The table below lists the elastic constant C33, maximum zone-centre phonon frequency without LO shift, minimum optical phonon frequency and elastic constant C13 of 15 crystals that contain titanium, all calculated with PET-MAD-S 1.6+D3(BJ) in UPET 0.3.1.

| crystal | structure | C33 (GPa) | max. phonon at Γ, no LO shift (cm⁻¹) | min. optical phonon at Γ (cm⁻¹) | C13 (GPa) |
|---|---|---|---|---|---|
| Rb4TiPtCl12 | P-3m1 | 28.57 | 359.78 | 21 | 6 |
| TiAsCl | P3m1 | 58.66 | 339.09 | 166 | 10 |
| TiSiC2 | R3m | 375.69 | 799.33 | 198 | 93 |
| CsRbTiF6 | P3m1 | 46.20 | 577.87 | 62 | 17 |
| ZrHfTiS6 | R3 | 43.06 | 344.02 | 67 | 12 |
| TiSn2Se2S4 | P-3m1 | 38.21 | 352.05 | 21 | 12 |
| TiSn4Se2S8 | P3m1 | 35.55 | 368.39 | 15 | 13 |
| TiSiC2 | P6_3mc | 271.56 | 849.61 | 129 | 124 |
| Rb4TiPtBr12 | P-3m1 | 26.43 | 286.18 | 15 | 4 |
| Zr3TiSe4S4 | P3m1 | 40.23 | 330.52 | 18 | 11 |
| TiSi4C5 | R3m | 474.93 | 902.59 | 121 | 64 |
| TiSn2Se2S4 | P3m1 | 41.33 | 370.15 | 24 | 12 |
| TiSnS4 | P3m1 | 43.93 | 386.36 | 29 | 10 |
| TiSn3Se4S4 | P3m1 | 36.71 | 343.16 | 17 | 13 |
| TiSnSe3S | P3m1 | 47.93 | 322.37 | 29 | 12 |

The elastic constant C13 ranges from 4 GPa for Rb4TiPtBr12 to 124 GPa for TiSiC2 (P6_3mc). Compare the elastic constant C13 with the maximum zone-centre phonon frequency without LO shift: where one is higher, the other is usually higher too. TiSn3Se4S4 and TiSnS4 go against this. The elastic constant C13 is higher for TiSn3Se4S4 (13 GPa) than for TiSnS4 (10 GPa), whereas the maximum zone-centre phonon frequency without LO shift of TiSn3Se4S4, 343.16 cm⁻¹, is lower than that of TiSnS4, 386.36 cm⁻¹. Another case that goes against the trend involves TiSnSe3S and Rb4TiPtCl12. Although the elastic constant C13 of TiSnSe3S (12 GPa) is higher than that of Rb4TiPtCl12 (6 GPa), the maximum zone-centre phonon frequency without LO shift of TiSnSe3S (322.37 cm⁻¹) is lower than that of Rb4TiPtCl12 (359.78 cm⁻¹). The 3 crystals that contain carbon have a mean elastic constant C13 of 94 GPa, the others one of 11 GPa. These results do not establish that each crystal can be made. Some of the structures here exist only on paper.